Volume per atom and net spin moment per atom of crystals of two elements

We ran LDA calculations in VASP on 6 crystals of two elements, and what you see in the table are the resulting volume per atom and net spin moment per atom. The mean atomic mass is set by the formula alone, and the calculations don't enter into it.

<table>
<tr><th>crystal</th><th>structure</th><th>mean atomic mass (u)</th><th>volume per atom (Å³)</th><th>net moment per atom (μB)</th></tr>
<tr><td>DyY</td><td>R-3m</td><td>125.70</td><td>28.55</td><td>2.347</td></tr>
<tr><td>EuGe2</td><td>P6/mmm</td><td>99.07</td><td>21.29</td><td>2.275</td></tr>
<tr><td>Fe2Ni</td><td>I4/mmm</td><td>56.79</td><td>10.39</td><td>1.622</td></tr>
<tr><td>Fe4N</td><td>Pm-3m</td><td>47.48</td><td>9.69</td><td>1.264</td></tr>
<tr><td>Fe2Si</td><td>P-3m1</td><td>46.59</td><td>10.17</td><td>0.631</td></tr>
<tr><td>TiFe2</td><td>P6_3/mmc</td><td>53.19</td><td>11.47</td><td>0.245</td></tr>
</table>

Among these crystals, DyY has the largest volume per atom, 28.55 Å³, while Fe4N has the smallest, 9.69 Å³. If you sort by volume per atom, you'll see that the mean atomic mass mostly goes up along with it, so a larger volume per atom tends to come with a higher mean atomic mass. If you compare Fe2Si with Fe4N, it goes against the trend. Fe2Si has the larger volume per atom (10.17 Å³ against 9.69 Å³), and still its mean atomic mass (46.59 u) is lower than that of Fe4N (47.48 u).